The following table presents the formation energies of 8 crystals that contain tungsten, as calculated with PBEsol using Quantum ESPRESSO. Of the quantities listed, the mean atomic mass alone is taken from the formula and not from the calculations.

| crystal | structure | mean atomic mass (u) | formation energy (eV/atom) |
|---|---|---|---|
| NbWMoO9 | P4mm | 43 | -2.08 |
| WAsO5 | Pnma | 48 | -1.56 |
| VWMoSi6 | Fmm2 | 55 | -0.53 |
| HfTiW2O8 | Pmmm | 60 | -2.54 |
| ReW2S6O3 | Cmmm | 66 | -0.68 |
| W3Mo5N8 | P-3m1 | 71 | -0.57 |
| WP2 | Cmc2_1 | 82 | -0.49 |
| Ta3W2C5 | R-3m | 97 | -0.33 |

- The formation energy ranges from -2.54 eV/atom for HfTiW2O8 to -0.33 eV/atom for Ta3W2C5.
- Crystals with a higher mean atomic mass generally have a higher formation energy as well, although the relation is not strict.
- HfTiW2O8 and WAsO5 do not follow the tendency. The mean atomic mass is 60 u for HfTiW2O8 and 48 u for WAsO5, so higher for HfTiW2O8, while the formation energy of HfTiW2O8 (-2.54 eV/atom) is lower than that of WAsO5 (-1.56 eV/atom).
- Taken as a group, the 4 crystals that contain oxygen reach a mean formation energy of -1.72 eV/atom. The mean for the rest of the table is -0.48 eV/atom.